## Crystals of two elements: band gaps

The table below lists the band gaps of 11 crystals of two elements, calculated with PBEsol+D3(BJ) in SIESTA 5.4.2. The crystal structures were relaxed beforehand with a different method, PBEsol. Unlike the other columns, the mean atomic mass was not calculated but taken from the formula.

```json
[
  {"crystal": "InSb", "structure": "wurtzite", "mean atomic mass (u)": 118.29, "band gap (eV)": 0.0},
  {"crystal": "Sr2Si", "structure": "Pnma", "mean atomic mass (u)": 67.78, "band gap (eV)": 0.3},
  {"crystal": "Sn3N4", "structure": "P6_3/m", "mean atomic mass (u)": 58.88, "band gap (eV)": 0.2},
  {"crystal": "SnO2", "structure": "rutile", "mean atomic mass (u)": 50.24, "band gap (eV)": 0.7},
  {"crystal": "SnO2", "structure": "I4/m", "mean atomic mass (u)": 50.24, "band gap (eV)": 1.8},
  {"crystal": "Ge3N4", "structure": "P6_3/m", "mean atomic mass (u)": 39.13, "band gap (eV)": 2.0},
  {"crystal": "Ga2O3", "structure": "C2/m", "mean atomic mass (u)": 37.49, "band gap (eV)": 2.1},
  {"crystal": "AlP", "structure": "wurtzite", "mean atomic mass (u)": 28.98, "band gap (eV)": 1.8},
  {"crystal": "MgS", "structure": "rock salt", "mean atomic mass (u)": 28.18, "band gap (eV)": 2.7},
  {"crystal": "AlN", "structure": "wurtzite", "mean atomic mass (u)": 20.49, "band gap (eV)": 4.3},
  {"crystal": "SiC", "structure": "P3m1", "mean atomic mass (u)": 20.05, "band gap (eV)": 1.9}
]
```

Crystals with a larger band gap mostly have a lower mean atomic mass. Ge3N4 and AlP go against this. The band gap of Ge3N4 is larger (2.0 eV against 1.8 eV), but its mean atomic mass is higher than that of AlP (39.13 u against 28.98 u).

As a rule, PBEsol+D3(BJ) underestimates band gaps compared with measurements.